Sheets that contain copper: ionisation energy and mean nearest-neighbour distance

Below are the ionisation energy and mean nearest-neighbour distance of 6 sheets that contain copper. Each value comes from a PBE+D3(BJ) calculation carried out in Quantum ESPRESSO.

```
crystal                        form  ionisation energy (eV)  mean nearest-neighbour distance (Å)
CuCl2                  single layer                     6.5                               2.2863
Al2Cu2Bi2S3Cl8         single layer                     6.2                               2.2336
CuSiO3                     2 layers                     6.0                               1.7011
InCuP2Se6              single layer                     5.0                               2.3138
CuI             parallel, I over Cu                     4.7                               2.5950
InCuTe2                    3 layers                     4.3                               2.7940
```

Crystals with a larger mean nearest-neighbour distance tend to have a lower ionisation energy. CuCl2 and CuSiO3 provide a counterexample. The mean nearest-neighbour distance of CuCl2 is larger (2.2863 Å against 1.7011 Å), but the ionisation energy of CuCl2 is higher (6.5 eV against 6.0 eV).